The table below lists 6 crystals with the Heusler structure with their Debye temperature, lattice parameter a and elastic constant C44, all calculated with PET-MAD-S 1.6 in UPET.

| crystal | elastic Debye temperature (K) | a (Å) | C44 (GPa) |
|---|---|---|---|
| AlCuRu2 | 424.8 | 5.9229 | 142.4 |
| NbAlRu2 | 477.4 | 6.1581 | 103.8 |
| Al2CoRu | 600.0 | 5.8220 | 139.8 |
| PtWGe2 | 299.1 | 6.2201 | 54.2 |
| TiTaRu2 | 359.4 | 6.2495 | 89.9 |
| TaNbMo2 | 328.1 | 6.4545 | 66.1 |

Looking at the Debye temperature, Al2CoRu comes out on top with 600.0 K, and PtWGe2 comes last with 299.1 K. On the whole, the elastic constant C44 goes up with the Debye temperature: where the Debye temperature is higher, the elastic constant C44 is mostly higher too. The trend does not hold for NbAlRu2 and AlCuRu2. The Debye temperature is 477.4 K for NbAlRu2 and 424.8 K for AlCuRu2, while the elastic constant C44 is 103.8 GPa for NbAlRu2, which is lower than the 142.4 GPa of AlCuRu2.